For 19 crystals with the rock-salt structure I computed the Poisson's ratio and lattice parameter a with SevenNet-l3i5. The calculations were carried out in SevenNet, and the table summarizes the results.

```
crystal  Poisson's ratio   a (Å)
LuS               0.3630  5.3823
ZrSi              0.3634  5.4188
VC                0.2879  4.1614
SnSe              0.3061  6.0610
MgS               0.2524  5.2281
GdP               0.2814  5.7276
SnTe              0.2611  6.4126
TaC               0.2928  4.4813
GdAs              0.2796  5.8923
TmN               0.2098  4.8106
PbS               0.2957  6.0090
InSe              0.3375  5.9356
InS               0.3263  5.6502
InP               0.3436  5.5407
LaSe              0.3316  6.1045
YSe               0.3651  5.7845
ScN               0.2145  4.5107
NbN               0.4218  4.4528
CuO               0.4019  4.2370
```

The lattice parameter a and the Poisson's ratio show no consistent relation across these crystals. I find the highest Poisson's ratio for NbN (0.4218) and the lowest Poisson's ratio for TmN (0.2098). The crystals TaC and NbN have nearly the same lattice parameter a, 4.4813 Å and 4.4528 Å, yet their Poisson's ratios differ clearly, 0.2928 against 0.4218.